# Crystals of space group P4/mmm that contain cobalt: volume per atom, degree of spin polarisation near the Fermi level and density of states near the Fermi level

For 11 crystals of space group P4/mmm that contain cobalt, the volume per atom, degree of spin polarisation near the Fermi level and density of states near the Fermi level were computed with PBE, using GPAW. The results are given in the table. The mean atomic mass is included for reference. It is fixed by the formula, not computed.

```
crystal    volume per atom (Å³)  degree of spin polarisation (%)  DOS within 0.2 eV of the Fermi level (states/eV per atom)  mean atomic mass (u)
FeCo7                    11.085                            68.96                                                        1.1                  58.5
La2AlCoO6                11.131                            73.12                                                        0.3                  46.0
FeCo2SnC                 11.491                             5.32                                                        0.7                  60.9
Co6WMo                   11.615                            12.58                                                        0.7                  79.2
Al3FeCo4                 11.670                            53.74                                                        0.4                  46.6
MnFeCo2                  11.720                            66.12                                                        0.6                  57.2
TaCo6Mo                  11.815                             9.87                                                        0.9                  78.8
Fe5Co3Pt2                12.598                            57.25                                                        0.7                  84.6
CoRh                     12.752                            28.60                                                        1.3                  80.9
CoNiW2                   13.472                             0.46                                                        1.2                 121.3
CoPt                     13.538                            64.38                                                        1.1                 127.0
```

The density of states near the Fermi level ranges from 0.3 states/eV per atom for La2AlCoO6 to 1.3 states/eV per atom for CoRh. The mean atomic mass and the density of states near the Fermi level tend to go together in this table: a higher mean atomic mass usually comes with a higher density of states near the Fermi level. The trend does not hold for Fe5Co3Pt2 and FeCo7. The mean atomic mass is 84.6 u for Fe5Co3Pt2 and 58.5 u for FeCo7, while the density of states near the Fermi level is 0.7 states/eV per atom and 1.1 states/eV per atom respectively, so the density of states near the Fermi level of Fe5Co3Pt2 is lower.

The volumes here come from PBE, which usually gives them slightly larger than measured. The densities are therefore slightly too low.